We consider 11 point defects in crystals that contain silicon. Their maximum gap near the Fermi level and change in volume per atom were calculated at the PBEsol level with the unnamed code and are listed in the table.

\begin{tabular}{lrrrr}
\hline
crystal & crystal structure & defect & max. gap near the Fermi level (eV) & change in volume (\%) \\
\hline
RuSi & P2\_13 & Os-doped, cell of 32 atoms & 0.21 & 0.243 \\
SiGe & R3m & Ga-doped, +0.5\% biaxial strain in the (0001) plane, cell of 32 atoms & 0.25 & 0.131 \\
TiSiN2O & Cc & Al-doped, cell of 30 atoms & 2.57 & 1.765 \\
SnSiO4 & I-4 & Bi-doped, cell of 30 atoms & 1.85 & 6.375 \\
Si2Ge3SnN8 & Pm & B-doped, cell of 28 atoms & 2.26 & -3.797 \\
Si4GeSnC4 & I-4 & Bi-doped, cell of 40 atoms & 0.65 & 1.627 \\
ZnCu2SiSe4 & Pmn2\_1 & 12.5\% Cd & 0.47 & 0.715 \\
SiC & R3m & 12.5\% O & 0.46 & 1.878 \\
Si3N4 & P6\_3/m & 16.7\% Pb & 1.59 & 8.819 \\
BeAg2SiS4 & I-4 & Sn-doped, cell of 40 atoms & 1.67 & 2.064 \\
HfSiO4 & I4\_1/amd & Re-doped, cell of 48 atoms & 2.33 & -0.549 \\
\hline
\end{tabular}

The values of the change in volume per atom span a range between B-doped Si2Ge3SnN8, at -3.797 %, and Si3N4 with 16.7% Pb, at 8.819 %. Sorting the crystals by maximum gap near the Fermi level does not bring any clear order into their changes in volume per atom. A mean change in volume per atom of -0.680 % is found for the 3 crystals that contain germanium, compared with 2.664 % for the rest.